We calculated the elastic constant C13, bulk modulus and elastic constant C44 of 10 crystals of two elements with SevenNet-l3i5. The calculations were run in SevenNet, and the results are collected in the table below.

| crystal | structure | C13 (GPa) | bulk modulus (GPa) | C44 (GPa) |
|---|---|---|---|---|
| CdSe | wurtzite | 31.81 | 44.73 | 11.6 |
| Sn9C | I-4 | 39.89 | 44.51 | 10.9 |
| Ta8C5 | R-3m | 183.99 | 236.97 | 82.0 |
| Co3Cu5 | P-6m2 | 87.91 | 164.23 | 22.7 |
| Co7W | P4/mmm | 184.09 | 214.44 | 147.5 |
| Th3Pb2 | P4/mbm | 65.73 | 73.00 | 35.5 |
| Si3N4 | P6_3/m | 105.42 | 227.58 | 97.9 |
| Si5Sn7 | P3m1 | 42.09 | 53.33 | 12.3 |
| MoN | WC type | 258.76 | 354.52 | 82.0 |
| Al4Co15 | P4/mmm | 143.11 | 158.18 | 96.5 |

As a rule, crystals with a higher elastic constant C44 also have a higher elastic constant C13, though the tendency is not strict. One exception is Si3N4. Its elastic constant C44 is higher than that of MoN (97.9 GPa against 82.0 GPa), yet its elastic constant C13 is lower (105.42 GPa against 258.76 GPa).